Using the unnamed code with r2SCAN, the volume per atom, density of states near the Fermi level and elastic constant C12 of 7 crystals that contain aluminium were calculated, and they are listed in the following table.

| crystal | volume per atom (Å³) | DOS within 0.2 eV of the Fermi level (states/eV per atom) | C12 (GPa) |
|---|---|---|---|
| AlMo3 (Cu3Au type) | 15.429 | 0.71 | 235.8 |
| AlPt3 (Cu3Au type) | 14.707 | 0.65 | 196.4 |
| Ta2Al5Rh (P4/mmm) | 15.585 | 0.55 | 143.5 |
| AlCuAg2 (I-4m2) | 15.113 | 0.30 | 135.4 |
| Al4Co2AgRu (I4/mmm) | 12.837 | 0.34 | 104.8 |
| TiNbAlC (P-6m2) | 14.145 | 0.33 | 91.2 |
| AlCuAg (half-Heusler) | 16.827 | 0.37 | 88.4 |

The elastic constant C12 and the density of states near the Fermi level tend to rise together: a higher elastic constant C12 usually goes with a higher density of states near the Fermi level. AlCuAg2 and AlCuAg break the pattern. The elastic constant C12 is 135.4 GPa for AlCuAg2 and 88.4 GPa for AlCuAg, yet the density of states near the Fermi level of AlCuAg2, 0.30 states/eV per atom, is lower than the 0.37 states/eV per atom of AlCuAg. The highest elastic constant C12 belongs to AlMo3, at 235.8 GPa, while AlCuAg has the lowest, at 88.4 GPa.